### Films that contain oxygen and their calculated surface energy, ionisation energy, band gap and electron affinity

Calculations with VASP 6.6.1 at the HSE06 level supply the surface energy, ionisation energy, band gap and electron affinity of the 12 films that contain oxygen assembled in the table.

<table>
<tr><th>crystal</th><th>crystal structure</th><th>film</th><th>surface energy (J/m²)</th><th>ionisation energy (eV)</th><th>band gap (eV)</th><th>electron affinity (eV)</th></tr>
<tr><td>Bi2SeO6(110)</td><td>Ccce</td><td>10.7 Å</td><td>0.1</td><td>7.448</td><td>4.1</td><td>3.34</td></tr>
<tr><td>KTlO(010)</td><td>C2/m</td><td>5.4 Å</td><td>0.3</td><td>3.578</td><td>1.5</td><td>2.05</td></tr>
<tr><td>Li2O(001)</td><td>Pnma</td><td>11.7 Å</td><td>0.6</td><td>4.760</td><td>3.9</td><td>0.87</td></tr>
<tr><td>YTaO4(110)</td><td>C2/c</td><td>4.7 Å</td><td>1.0</td><td>7.380</td><td>5.8</td><td>1.58</td></tr>
<tr><td>GaBiTeO6(11-20)</td><td>P312</td><td>10.4 Å</td><td>1.1</td><td>7.859</td><td>3.5</td><td>4.32</td></tr>
<tr><td>MgNiO3(0001)</td><td>R-3</td><td>4.5 Å</td><td>1.1</td><td>5.655</td><td>3.3</td><td>2.40</td></tr>
<tr><td>Ga2O3(100)</td><td>Pbcn</td><td>14.7 Å</td><td>1.2</td><td>7.557</td><td>4.1</td><td>3.46</td></tr>
<tr><td>SrGeTeO6(11-20)</td><td>P312</td><td>7.6 Å</td><td>1.2</td><td>7.865</td><td>3.5</td><td>4.38</td></tr>
<tr><td>In2O3(0001)</td><td>R-3c</td><td>4.9 Å</td><td>1.3</td><td>6.236</td><td>2.6</td><td>3.68</td></tr>
<tr><td>ZnGeO3(10-11)</td><td>R-3</td><td>16.5 Å</td><td>1.4</td><td>8.145</td><td>3.6</td><td>4.53</td></tr>
<tr><td>SnO2(101)</td><td>rutile</td><td>8.0 Å</td><td>1.7</td><td>8.259</td><td>2.2</td><td>6.01</td></tr>
<tr><td>SiGeN2O(010)</td><td>Cc</td><td>8.5 Å</td><td>2.0</td><td>7.405</td><td>3.9</td><td>3.55</td></tr>
</table>

Of the crystals in the table, SiGeN2O(010) has the highest surface energy, at 2.0 J/m², while Bi2SeO6(110) has the lowest, at 0.1 J/m². In most of these crystals a higher surface energy is matched by a larger electron affinity, although this holds as a tendency rather than a rule. One departure from the trend concerns YTaO4(110) and Bi2SeO6(110). Although the surface energy of YTaO4(110) is higher, at 1.0 J/m² compared with 0.1 J/m², its electron affinity is smaller, 1.58 eV against 3.34 eV. The comparison of SiGeN2O(010) with SrGeTeO6(11-20) also breaks the pattern: with 2.0 J/m² against 1.2 J/m², SiGeN2O(010) has the higher surface energy of the two, while its electron affinity (3.55 eV) is smaller than that of SrGeTeO6(11-20) (4.38 eV). A mean surface energy of 1.5 J/m² is found for the 3 crystals that contain germanium, whereas the others reach an average of 0.9 J/m².